**How films with (001) faces compare in work function, mean nearest-neighbour distance and surface energy**

Here we compare 9 films with (001) faces by their work function, mean nearest-neighbour distance and surface energy. Every value comes from a PW91 calculation in SIESTA.

```
crystal     crystal structure    film  work function (eV)  mean nearest-neighbour distance (Å)  surface energy (J/m²)
NiCu2(001)             I4/mmm  21.1 Å                4.48                               2.5025                    1.8
NiSi(001)               P2_13   8.9 Å                4.62                               2.3394                    1.0
Cr3S4(001)               C2/m  16.2 Å                5.06                               2.3303                    1.4
WMo2(001)                Fmmm   6.7 Å                4.28                               2.6875                    3.0
TiW4(001)                C2/m   8.2 Å                3.56                               2.6145                    3.8
OsO2(001)              rutile   8.0 Å                3.87                               1.9161                    2.1
ZrNi(001)                Cmcm  10.2 Å                3.36                               2.5873                    2.1
Cu(001)                   fcc   8.9 Å                4.33                               2.5335                    1.8
PtSi(001)                Pnma  12.0 Å                4.64                               2.4342                    1.5
```

Sort the crystals by surface energy, and their work functions mostly run the other way. With a surface energy of 3.0 J/m², WMo2(001) outranks ZrNi(001) at 2.1 J/m². Its work function, however, comes out larger: 4.28 eV for WMo2(001) against 3.36 eV for ZrNi(001). Between NiSi(001), at 1.0 J/m², and TiW4(001), at 3.8 J/m², lie the surface energies of all the other crystals.